### Calculated Poisson's ratio, lattice parameter a, shear modulus and minimum optical phonon frequency for crystals of space group P312

Each row is one of 13 crystals of space group P312. The columns give Poisson's ratio, lattice parameter a, shear modulus and minimum optical phonon frequency. Every value was calculated with PBEsol, using VASP.

| crystal | Poisson's ratio | a (Å) | shear modulus (GPa) | min. optical phonon at Γ (cm⁻¹) |
|---|---|---|---|---|
| GaBiSO6 | 0.3100 | 4.891 | 72 | 91 |
| GaBiSeO6 | 0.3054 | 5.029 | 68 | 102 |
| GaBiTeO6 | 0.3056 | 5.180 | 65 | 108 |
| SrMnSO6 | 0.2934 | 4.763 | 63 | 134 |
| GaWBiO6 | 0.3131 | 5.167 | 62 | −36 |
| SrMnSeO6 | 0.2933 | 4.913 | 56 | 128 |
| LiMgAlF6 | 0.2466 | 4.826 | 55 | 187 |
| CaBiAsO6 | 0.2921 | 5.222 | 49 | 103 |
| SrMnWO6 | 0.3154 | 5.069 | 46 | 75 |
| SrPtTeO6 | 0.3094 | 5.240 | 46 | 125 |
| SrBiSbO6 | 0.2963 | 5.445 | 41 | 107 |
| BaTaSbO6 | 0.3138 | 5.373 | 39 | 88 |
| CaSnPbCl6 | 0.3601 | 7.079 | 10 | 13 |

No crystal here exceeds LiMgAlF6 in minimum optical phonon frequency, at 187 cm⁻¹. None falls below GaWBiO6, at −36 cm⁻¹. Sorting by Poisson's ratio roughly reverses the order by minimum optical phonon frequency. The crystals with a higher Poisson's ratio mostly show a lower minimum optical phonon frequency. Not every pair fits. For SrPtTeO6, the Poisson's ratio is 0.3094, higher than the 0.2921 of CaBiAsO6. Its minimum optical phonon frequency of 125 cm⁻¹ is higher than the 103 cm⁻¹ of CaBiAsO6. Take GaBiSO6 91 cm⁻¹, GaBiSeO6 102 cm⁻¹, GaBiTeO6 108 cm⁻¹. Only one element differs, each a row further down the same group. The minimum optical phonon frequency grows at every step. GaWBiO6 and SrMnWO6 have nearly the same Poisson's ratio: 0.3131 and 0.3154. Their minimum optical phonon frequencies differ clearly: −36 cm⁻¹ and 75 cm⁻¹.

In the table below, a negative frequency denotes an imaginary one. A structure with an imaginary frequency is not stable in this form.